## Crystals of space group P-3m1: lattice parameter a, effective hole mass and effective electron mass

This page collects calculated values of lattice parameter a, effective hole mass and effective electron mass for 8 crystals of space group P-3m1. All calculations were carried out in CP2K with PBE+D3.

```
crystal,a (Å),hole mass (mₑ),electron mass (mₑ)
Li2AuCl3,3.6541,1.26,0.50
Li2GaInO4,3.1675,1.42,0.32
LiGaSe2,3.7496,0.41,0.30
CaMg2Sb2,4.6707,0.19,0.27
CaMg2N2,3.5600,0.43,0.20
SrMg2N2,3.6444,0.44,0.18
GaInS2,3.7502,0.32,0.16
In2SeS,3.9910,0.16,0.09
```

The effective electron mass is largest for Li2AuCl3 and smallest for In2SeS, with values of 0.50 mₑ and 0.09 mₑ respectively. A larger effective electron mass usually goes with a larger effective hole mass in this table. The trend does not hold for LiGaSe2 and SrMg2N2. Although the effective electron mass of LiGaSe2 is larger (0.30 mₑ compared with 0.18 mₑ), its effective hole mass of 0.41 mₑ is smaller than the 0.44 mₑ of SrMg2N2. Splitting the table by whether the crystals contain lithium gives mean effective electron masses of 0.37 mₑ for those 3 and 0.18 mₑ for the rest.